This table gathers calculated values of volume per atom and density for 9 crystals of space group I4mm that contain arsenic. The calculations used PBEsol and were run in GPAW. The mean atomic mass is set by the formula, not by the calculations.

\begin{tabular}{lrrr}
\hline
crystal & volume per atom (Å³) & mean atomic mass (u) & density (g/cm³) \\
\hline
AlWAs & 14.879 & 95.25 & 10.630 \\
CaFe2AsP & 14.934 & 51.53 & 5.730 \\
KCo2SbAs & 20.514 & 70.73 & 5.725 \\
BaNi2BiAs & 21.614 & 107.72 & 8.276 \\
Ba2Pd4BiAs3 & 22.784 & 113.41 & 8.265 \\
Ce2GaSb4As & 23.598 & 113.99 & 8.021 \\
Ba2Pd4Bi3As & 25.498 & 140.22 & 9.132 \\
K4Mg4SbAs3 & 27.572 & 50.01 & 3.012 \\
Ca4BiAs & 29.392 & 74.04 & 4.183 \\
\hline
\end{tabular}

Crystals with a higher density tend to have a higher mean atomic mass as well. Compare AlWAs and Ce2GaSb4As: the density is higher for AlWAs (10.630 g/cm³ against 8.021 g/cm³), while the mean atomic mass of AlWAs is lower (95.25 u against 113.99 u). The lower density of Ce2GaSb4As compared with AlWAs follows from its volume per atom of 23.598 Å³ against 14.879 Å³, which outweighs its heavier atoms. AlWAs shows the highest density in the table, at 10.630 g/cm³, while K4Mg4SbAs3 shows the lowest, at 3.012 g/cm³.